Crystals of space group I4/mmm that contain carbon, computed volume per atom and c-axis phonon-limited resistivity at 300 K

Below are volume per atom and c-axis phonon-limited resistivity at 300 K of 9 crystals of space group I4/mmm that contain carbon. The values come from r2SCAN calculations run in the unnamed plane-wave code.

| crystal | volume per atom (Å³) | c-axis phonon-limited resistivity at 300 K (μΩ cm) |
|---|---|---|
| Ti4CN2 | 10.994 | 41.64 |
| Zr4CN2 | 14.205 | 40.10 |
| Ti4CN3 | 9.636 | 35.74 |
| Ti3WC4 | 10.103 | 35.18 |
| Zr4CN3 | 12.317 | 25.55 |
| Hf4CN3 | 11.821 | 23.43 |
| Zr3C2N | 12.737 | 15.46 |
| Ti3C2N | 9.897 | 13.62 |
| Hf3C2N | 12.196 | 12.86 |

In this set, c-axis phonon-limited resistivity at 300 K does not follow volume per atom in any clear way. In the series Ti3C2N 9.897 Å³, Zr3C2N 12.737 Å³, Hf3C2N 12.196 Å³, volume per atom goes up at some steps and down at others.